### Transverse speed of sound, Young's modulus, elastic constant C13 and maximum zone-centre phonon frequency without LO shift of crystals of space group P-62m

Listed below are transverse speed of sound, Young's modulus, elastic constant C13 and maximum zone-centre phonon frequency without LO shift for 16 crystals of space group P-62m. None of the values is measured, since all come from PET-OMat-S calculations in UPET 0.3.1. Such results say nothing about whether each crystal can actually be made. Some of the crystals have so far been described only on paper.

| crystal | transverse speed of sound (km/s) | Young's modulus (GPa) | C13 (GPa) | max. phonon at Γ, no LO shift (cm⁻¹) |
|---|---|---|---|---|
| Hf6Ga2Re | 1.8 | 106.2 | 101 | 187.0 |
| Hf6Ga2W | 1.7 | 102.0 | 104 | 192.2 |
| GaPd2 | 2.0 | 113.4 | 120 | 215.1 |
| Ca3Ag3SbAs2 | 2.3 | 79.6 | 41 | 218.1 |
| MnFeSb | 1.5 | 53.4 | 89 | 264.5 |
| Sc3Al3Ga2Ir | 3.4 | 164.7 | 71 | 359.0 |
| Li6CoSn2 | 2.3 | 44.8 | 11 | 359.3 |
| PdIrSi | 2.0 | 136.7 | 163 | 378.0 |
| HfIrSi | 2.7 | 265.0 | 150 | 381.6 |
| Pd3Pt3Si2Ge | 1.9 | 130.9 | 142 | 388.9 |
| PdRuSi | 2.4 | 145.5 | 174 | 392.2 |
| CoPdSi | 3.0 | 196.7 | 155 | 393.0 |
| Ti3Ir3Si2Ge | 2.8 | 214.5 | 149 | 425.4 |
| NbMoSi | 3.8 | 285.2 | 146 | 444.0 |
| VCoSi | 4.0 | 253.8 | 155 | 453.6 |
| TiCrB | 4.7 | 301.1 | 135 | 606.0 |

Where the transverse speed of sound is higher, the Young's modulus is usually higher as well. A counterexample is found in Li6CoSn2 and Hf6Ga2Re. With 2.3 km/s against 1.8 km/s, Li6CoSn2 has the higher transverse speed of sound. With 44.8 GPa against 106.2 GPa, its Young's modulus is still lower than that of Hf6Ga2Re. The transverse speed of sound ranges from 1.5 km/s for MnFeSb to 4.7 km/s for TiCrB.